Crystals that contain selenium: density, minimum direct gap and volume per atom

For 11 crystals that contain selenium, the table gives the density, minimum direct gap and volume per atom obtained from PBEsol calculations in the unnamed plane-wave code.

| crystal | structure | density (g/cm³) | minimum direct gap (eV) | volume per atom (Å³) |
|---|---|---|---|---|
| CuBiSeO | P4/nmm | 9.0 | 0.4 | 16.9 |
| PbSe | rock salt | 8.4 | 0.2 | 28.4 |
| MoSe2 | 2H-MoS2 type | 7.6 | 1.5 | 18.6 |
| SnSe | GeS type | 6.7 | 0.5 | 24.5 |
| CrAgSe2 | R3m | 6.5 | 0.7 | 20.2 |
| GeSe | GeS type | 6.0 | 0.6 | 20.8 |
| ZnSe | zinc blende | 5.4 | 1.2 | 22.4 |
| Ga2Se3 | Cc | 5.1 | 1.1 | 24.3 |
| Cs2Se | Pnma | 4.5 | 1.9 | 42.5 |
| BeSe | zinc blende | 4.3 | 4.3 | 16.9 |
| Li2Se | antifluorite | 2.9 | 3.4 | 17.5 |

At 4.3 eV, the minimum direct gap of BeSe is the largest in the set. That of PbSe, 0.2 eV, is the smallest. Crystals with a higher density mostly have a smaller minimum direct gap. An exception is MoSe2 against GeSe: MoSe2 has the higher density of the two (7.6 g/cm³ against 6.0 g/cm³), yet its minimum direct gap of 1.5 eV is larger than that of GeSe (0.6 eV).